Below are 13 crystals that contain platinum with their maximum zone-centre phonon frequency without LO shift and Young's modulus. The values come from MACE-MPA-0 calculations run in MACE 0.3.16.

| crystal | structure | max. phonon at Γ, no LO shift (cm⁻¹) | Young's modulus (GPa) |
|---|---|---|---|
| VCrPt4 | C2/m | 241.41 | 259 |
| Co2Ni3Pt3 | Pmmm | 225.84 | 254 |
| Fe2Co3Pt3 | Pmmm | 221.02 | 251 |
| Fe4Ni7Pt5 | P-4m2 | 242.66 | 246 |
| Mn2FeNi12Pt | Pmmm | 251.24 | 239 |
| FeCoPt | C2/m | 222.91 | 200 |
| Fe2CoPt | Amm2 | 239.90 | 195 |
| Fe4Pt | I4/mmm | 247.61 | 184 |
| PdPtSi2 | Pmn2_1 | 349.38 | 172 |
| CaPt6PbO8 | Pm-3 | 497.05 | 163 |
| ZnAgPt2 | P4/mmm | 177.17 | 147 |
| MnAlAgPt | F-43m | 238.96 | 74 |
| PtRhPb4 | Cmme | 112.94 | 56 |

The Young's modulus ranges from 56 GPa for PtRhPb4 to 259 GPa for VCrPt4. Between the maximum zone-centre phonon frequency without LO shift and the Young's modulus, this table shows no clear connection. Compare VCrPt4 and MnAlAgPt. Their maximum zone-centre phonon frequencies without LO shift nearly match at 241.41 cm⁻¹ and 238.96 cm⁻¹, while their Young's moduli are 259 GPa and 74 GPa.